For 20 crystals that contain silver, the minimum optical phonon frequency, mean nearest-neighbour distance and maximum zone-centre phonon frequency without LO shift were calculated with SIESTA at the PBEsol level and are given in the table.

```
crystal,structure,min. optical phonon at Γ (cm⁻¹),mean nearest-neighbour distance (Å),"max. phonon at Γ, no LO shift (cm⁻¹)"
NiAgSn2,P-3m1,111.1,2.630,221.9
NiAg,R-3m,113.5,2.665,263.7
Ag3NO4,P-43n,-45.1,1.758,814.8
NiAg5Sn2,Pmm2,44.9,2.811,191.8
AgSn,NiAs type,81.1,2.826,191.9
AgMoO3,cubic perovskite,91.1,2.098,616.0
Cu2AgSb,F-43m,79.6,2.768,142.2
AgAuI2,P3m1,10.9,2.802,126.0
Ag2Au,CdI2 type,58.5,2.869,170.4
InNiCuAg,F-43m,142.9,2.680,205.1
Ca3Ag3AsP2,P-6,82.7,2.743,267.8
Li4InAg3S4,P-43m,39.8,2.585,362.0
CuAg2Sn,Pmn2_1,77.6,2.812,189.1
NaAgO,P4/mmm,65.3,2.162,592.3
NiAgAu2,F-43m,124.7,2.713,181.5
AgPd2Sn,P4/mmm,106.2,2.796,172.1
Na2AgSbBr6,Fm-3m,-59.4,2.962,189.3
SrAg2Se2,P-3m1,57.2,2.806,172.0
CsRbInAgCl6,F-43m,-37.4,2.768,291.5
InAgSn,half-Heusler,81.1,2.920,138.4
```

With 142.9 cm⁻¹, InNiCuAg has the highest minimum optical phonon frequency in the table, while Na2AgSbBr6 has the lowest, -59.4 cm⁻¹. No clear relation between the mean nearest-neighbour distance and the minimum optical phonon frequency can be seen in this table. For the 5 crystals that contain nickel, the mean minimum optical phonon frequency is 107.4 cm⁻¹. The rest have a mean of 45.9 cm⁻¹.

In the table of phonon frequencies, a negative value denotes an imaginary frequency. An imaginary frequency indicates that the structure is not stable in this form.